Calculated densities are given for 11 crystals that contain tungsten. The calculations used r2SCAN+rVV10 and were run in the unnamed code. The mean atomic mass is not a calculated quantity. It follows directly from the chemical formula.

```
crystal   structure  density (g/cm³)  mean atomic mass (u)
WMoO6          P4/n              5.9                 46.97
WMoO6            Pm              6.4                 46.97
W3MoO12          P4              6.6                 52.47
WO3          P4/ncc              7.2                 57.96
Zn6WO8        Fm-3m              7.3                 46.94
TaWS4            Cm              7.3                 82.17
NbWTe4        P-6m2              8.2                131.19
WSeS          P-6m2              8.4                 98.29
W3MoSe8       P-6m2              8.6                106.60
NbWMo2         Cmm2             12.1                117.16
HfNbW2N4       P3m1             13.7                 86.89
```

The highest density in the table belongs to HfNbW2N4 (13.7 g/cm³), the lowest to WMoO6 (P4/n) (5.9 g/cm³). In general, the density is higher where the mean atomic mass is higher. The relation is a tendency, not a rule.

The tendency does not hold for NbWTe4 compared with HfNbW2N4. With a higher mean atomic mass (131.19 u, against 86.89 u for HfNbW2N4), NbWTe4 has a lower density, 8.2 g/cm³ against 13.7 g/cm³. The lower density of NbWTe4 compared with HfNbW2N4 comes from the volume per atom: 26.5 Å³ for NbWTe4, 10.5 Å³ for HfNbW2N4. This more than offsets the heavier atoms of NbWTe4. A further exception is W3MoO12. Its mean atomic mass is higher than that of Zn6WO8 (52.47 u against 46.94 u), yet its density is lower (6.6 g/cm³ against 7.3 g/cm³). W3MoO12 has heavier atoms than Zn6WO8 and is still less dense. The larger volume per atom explains this: 13.3 Å³ against 10.7 Å³, with density equal to mean atomic mass divided by volume per atom. For the 3 crystals in the table that contain niobium, the density averages 11.3 g/cm³. The remaining crystals average 7.2 g/cm³.